Comparing refractive index at 589 nm, onset of strong absorption and band gap across crystals that contain oxygen

In this section we compare 6 crystals that contain oxygen. With MVS in VASP, we calculate their refractive index at 589 nm, onset of strong absorption and band gap, which the table lists. The crystal structures come from an earlier relaxation with r2SCAN+rVV10. The column for mean atomic mass needs no calculation, since the formula alone determines it.

```
crystal        refractive index at 589 nm  onset of absorption above 10 per μm (eV)  mean atomic mass (u)  band gap (eV)
GePb5O8 (P-1)                         2.5                                      3.11                 88.33          2.807
SnPb5O8 (P-1)                         2.4                                      3.31                 91.62          3.049
Sn2O3 (R-3)                           2.2                                      3.20                 57.08          2.544
Ge2O3 (R-3)                           2.1                                      4.14                 38.65          3.322
PdGeO3 (C2/m)                         2.3                                      4.18                 45.41          0.756
GeSnO3 (R-3)                          2.1                                      3.61                 47.87          3.091
```

Most crystals follow one pattern here: the higher the onset of strong absorption, the lower the mean atomic mass. SnPb5O8 does not follow this trend. Its onset of strong absorption is higher than that of GePb5O8 (3.31 eV against 3.11 eV), but its mean atomic mass is higher (91.62 u against 88.33 u). Taking the 3 crystals that contain tin as one group, we obtain a mean onset of strong absorption of 3.37 eV. The other crystals give 3.81 eV. Of all the crystals here, PdGeO3 shows the highest onset of strong absorption, at 4.18 eV, while GePb5O8 shows the lowest onset of strong absorption, at 3.11 eV.